## Films that contain selenium: electron affinity, minimum direct gap and ionisation energy

This table contains calculated electron affinity, minimum direct gap and ionisation energy for 9 films that contain selenium. Method: PBE+D3. Program: SIESTA 5.4.2.

| crystal | crystal structure | film | electron affinity (eV) | minimum direct gap (eV) | ionisation energy (eV) |
|---|---|---|---|---|---|
| Cd4SeS3(010) | Cm | 10.6 Å | 4.078 | 1.813 | 5.89 |
| Zn5Se3S2(110) | – | 10 Å, S at the surface | 3.777 | 1.945 | 5.72 |
| ZnCdTeSe(11-20) | R3m | 8.6 Å | 3.908 | 1.637 | 5.54 |
| CdHgSeS(11-20) | R3m | 4.2 Å | 3.943 | 1.779 | 5.72 |
| MgZn3CdSe5(11-20) | R3m | 8.2 Å | 3.716 | 2.136 | 5.85 |
| ZnSe(110) | zinc blende | 11.9 Å | 3.980 | 1.865 | 5.85 |
| Zn3Te2Se(10-10) | – | 11 Å, Se at the surface | 3.603 | 1.792 | 5.39 |
| MgZnSe2(11-20) | R3m | 8.3 Å | 3.496 | 2.452 | 5.95 |
| Zn5Se3O2(110) | – | 10 Å, O at the surface | 4.455 | 0.553 | 5.01 |

- A higher ionisation energy mostly goes with a larger minimum direct gap in this set.
- Against the trend, Cd4SeS3(010), although its ionisation energy (5.89 eV) is higher than that of Zn5Se3S2(110) (5.72 eV), has a minimum direct gap of 1.813 eV, which is smaller than the 1.945 eV of Zn5Se3S2(110).
- Of all entries, MgZnSe2(11-20) has the highest ionisation energy, 5.95 eV, and Zn5Se3O2(110) the lowest ionisation energy, 5.01 eV.